# Band gap, mean nearest-neighbour distance and formation energy across crystals of space group P3_121

Below you'll find band gap, mean nearest-neighbour distance and formation energy for 9 crystals of space group P3_121. These are calculated values. I used GPAW 26.7.0 with r2SCAN.

| crystal | band gap (eV) | mean nearest-neighbour distance (Å) | formation energy (eV/atom) |
|---|---|---|---|
| BeF2 | 9.284 | 1.5598 | −3.453 |
| TiO2 | 3.918 | 1.8104 | −3.161 |
| SiO2 | 6.600 | 1.6216 | −2.935 |
| B2O3 | 7.360 | 1.3669 | −2.536 |
| CdF2 | 2.922 | 2.2178 | −2.283 |
| CdTe | 0.608 | 2.8626 | −0.465 |
| B2S3 | 2.469 | 1.8049 | −0.391 |
| SiSe2 | 2.002 | 2.2994 | −0.380 |
| B2Se3 | 1.999 | 1.9417 | −0.042 |

B2O3 has the smallest mean nearest-neighbour distance here, 1.3669 Å. At the other end is CdTe, with 2.8626 Å. If you sort by mean nearest-neighbour distance, the band gap mostly drops as you go. A larger mean nearest-neighbour distance tends to mean a smaller band gap. B2O3 and BeF2 are a counterexample. With 1.5598 Å against 1.3669 Å, BeF2 has the larger mean nearest-neighbour distance. But its band gap is larger: 9.284 eV, against 7.360 eV for B2O3.